Summary of computed volume per atom, formation energy and density for crystals that contain indium

For 6 crystals that contain indium, the volume per atom, formation energy and density were calculated with revPBE+D3 using SIESTA 5.4.2. The results are given in the table below. The values of mean atomic mass were taken from the formulas and were not part of the computed results.

```
crystal   structure  volume per atom (Å³)  formation energy (eV/atom)  mean atomic mass (u)  density (g/cm³)
AlInO3           Cm                11.335                      −2.103                    38             5.56
In4GeO8        C2/m                13.688                      −1.511                    51             6.16
GaIn2As3      I-4m2                27.465                      −0.300                    87             5.28
GaIn3As4      P-43m                27.915                      −0.287                    89             5.31
GaIn2Sb3      I-4m2                33.856                      −0.154                   111             5.43
GaIn3Sb4      P-43m                34.359                      −0.147                   113             5.44
```

Sorting the crystals by formation energy gave exactly the same order as sorting them by mean atomic mass, without exception. Among these crystals, the formation energy reached its maximum of −0.147 eV/atom for GaIn3Sb4 and its minimum of −2.103 eV/atom for AlInO3.